**Calculated maximum zone-centre phonon frequency without LO shift, minimum optical phonon frequency and elastic constant C44 for a set of crystals that contain cadmium**

Here we give the maximum zone-centre phonon frequency without LO shift, minimum optical phonon frequency and elastic constant C44 for 6 crystals that contain cadmium. These are calculated values, obtained with SevenNet-l3i5 in SevenNet.

```
crystal	max. phonon at Γ, no LO shift (cm⁻¹)	min. optical phonon at Γ (cm⁻¹)	C44 (GPa)
CdSnO3 (R32)	598.8	69.5	42.7
MgCd2Hg3S6 (P3m1)	325.1	18.8	13.0
Cd3Sb2 (Pn-3m)	126.2	-31.2	9.1
Cd4Hg2TeSe5 (P3m1)	171.4	16.6	10.8
CdSnSb2 (R3m)	174.4	22.9	4.9
Ga2CdSiO6 (P-6m2)	965.6	-276.9	17.1
```

Sorting the table by elastic constant C44 shows the maximum zone-centre phonon frequency without LO shift mostly increasing along with it. The rule does not hold for every pair. Although CdSnO3 has the higher elastic constant C44 (42.7 GPa, compared with 17.1 GPa for Ga2CdSiO6), its maximum zone-centre phonon frequency without LO shift of 598.8 cm⁻¹ is lower than the 965.6 cm⁻¹ of Ga2CdSiO6. Of all the crystals in the table, CdSnO3 has the highest elastic constant C44 (42.7 GPa) and CdSnSb2 has the lowest elastic constant C44 (4.9 GPa).

Some frequencies in the table are listed as negative. By convention, these are imaginary frequencies, and they show that the structure, as given, is not stable.